# Calculated mean nearest-neighbour distance, lattice parameter c, product of resistivity and mean free path and Drude plasma energy for crystals with the hcp structure

The table below covers 6 crystals with the hcp structure. Its columns give the mean nearest-neighbour distance, lattice parameter c, product of resistivity and mean free path and Drude plasma energy. None of these values was measured. They come from optB88-vdW calculations in VASP.

| crystal | mean nearest-neighbour distance (Å) | c (Å) | resistivity × mean free path (×10⁻¹⁶ Ω m²) | Drude plasma energy (eV) |
|---|---|---|---|---|
| Be | 2.21 | 3.5699 | 19.7 | 5.593 |
| Ti | 2.86 | 4.6150 | 11.5 | 3.889 |
| Re | 2.76 | 4.4838 | 5.9 | 7.612 |
| Os | 2.70 | 4.3597 | 5.5 | 8.418 |
| Tc | 2.71 | 4.3910 | 4.9 | 8.148 |
| Ru | 2.66 | 4.2983 | 4.6 | 8.715 |

Ti has the largest mean nearest-neighbour distance in the table, at 2.86 Å. Be has the smallest mean nearest-neighbour distance, at 2.21 Å. In this table the mean nearest-neighbour distance and the lattice parameter c give one and the same order. No crystal is out of line.